Crystals that contain palladium: mean nearest-neighbour distance and density

The table lists the mean nearest-neighbour distance and density of 6 crystals that contain palladium, calculated with PBEsol+SOC in VASP. The mean atomic mass is not a calculated result but follows from the formula.

<table>
<tr><th>crystal</th><th>structure</th><th>mean nearest-neighbour distance (Å)</th><th>density (g/cm³)</th><th>mean atomic mass (u)</th></tr>
<tr><td>Ag3Pd</td><td>Cu3Au type</td><td>2.83</td><td>11.15</td><td>107.5</td></tr>
<tr><td>InPd</td><td>CsCl type</td><td>2.81</td><td>10.73</td><td>110.6</td></tr>
<tr><td>CdPd</td><td>CsCl type</td><td>2.79</td><td>10.92</td><td>109.4</td></tr>
<tr><td>ScPdSb</td><td>half-Heusler</td><td>2.73</td><td>7.28</td><td>91.0</td></tr>
<tr><td>GaPd</td><td>CsCl type</td><td>2.65</td><td>10.16</td><td>88.1</td></tr>
<tr><td>YPd2Si2</td><td>I4/mmm</td><td>2.52</td><td>7.15</td><td>71.6</td></tr>
</table>

As a tendency, a larger mean nearest-neighbour distance goes with a higher density. Compare InPd with CdPd: the mean nearest-neighbour distance is 2.81 Å against 2.79 Å, so larger for InPd, while the density of InPd is lower, 10.73 g/cm³ against 10.92 g/cm³. Ag3Pd has the largest mean nearest-neighbour distance (2.83 Å), while YPd2Si2 has the smallest mean nearest-neighbour distance (2.52 Å).